The volume per atom and density shown for these 11 crystals of space group P-4m2 that contain lead are calculated values, obtained with PBEsol in the unnamed plane-wave code.

| crystal | volume per atom (Å³) | density (g/cm³) |
|---|---|---|
| CdPbTe2 | 40.1 | 5.95 |
| Cs2Pb2Br3Cl3 | 38.1 | 4.48 |
| ZnPbTe2 | 36.0 | 6.09 |
| HgPbSe2 | 33.6 | 6.98 |
| Ge3Pb | 27.0 | 6.53 |
| ZnPbS2 | 25.8 | 5.41 |
| La2MnCoPb2 | 24.9 | 8.97 |
| Y2MnCoPb2 | 22.2 | 8.81 |
| GePb4C3 | 21.5 | 9.06 |
| Au8GePb3 | 20.5 | 15.33 |
| Au8Ge3Pb | 19.6 | 14.11 |

Where the density is higher, the volume per atom is usually smaller. One pair that goes against it is ZnPbTe2 and ZnPbS2. Although ZnPbTe2 has the higher density, 6.09 g/cm³ compared with 5.41 g/cm³, its volume per atom of 36.0 Å³ is larger than the 25.8 Å³ of ZnPbS2. ZnPbTe2 packs its atoms less tightly than ZnPbS2 does, yet it is the denser crystal. The explanation lies in the mean atomic mass, 131.9 u for ZnPbTe2 and 84.2 u for ZnPbS2. Divided by the volume per atom, the heavier atoms give ZnPbTe2 the higher density. The largest volume per atom in the table belongs to CdPbTe2, at 40.1 Å³, and the smallest volume per atom to Au8Ge3Pb, at 19.6 Å³.